For 8 crystals that contain gold, the table lists mean nearest-neighbour distance and maximum zone-centre phonon frequency without LO shift as calculated at the vdW-DF-cx level in SIESTA. The mean atomic mass is not a calculated result but follows directly from the formula.

```
crystal          structure  mean nearest-neighbour distance (Å)  max. phonon at Γ, no LO shift (cm⁻¹)  mean atomic mass (u)
LaAu3                Fm-3m                               3.0428                                   146                182.45
NaAu2          cubic Laves                               2.9454                                   224                138.98
LiMgAuSn             F-43m                               2.8913                                   310                 86.73
AgAuPd2               C2/m                               2.8078                                   208                129.42
CaAuAs            P6_3/mmc                               2.7870                                   227                103.99
CoAuSn8               C222                               2.7207                                   190                120.56
AuBr              P4_2/ncm                               2.5273                                   241                138.44
LaAuO3    cubic perovskite                               2.2391                                   694                 76.78
```

Where the mean atomic mass is higher, the maximum zone-centre phonon frequency without LO shift tends to be lower. The tendency does not hold for NaAu2 and CoAuSn8. Although NaAu2 has the higher mean atomic mass, 138.98 u compared with 120.56 u, its maximum zone-centre phonon frequency without LO shift of 224 cm⁻¹ is higher than the 190 cm⁻¹ of CoAuSn8. The maximum zone-centre phonon frequency without LO shift is highest for LaAuO3 and lowest for LaAu3.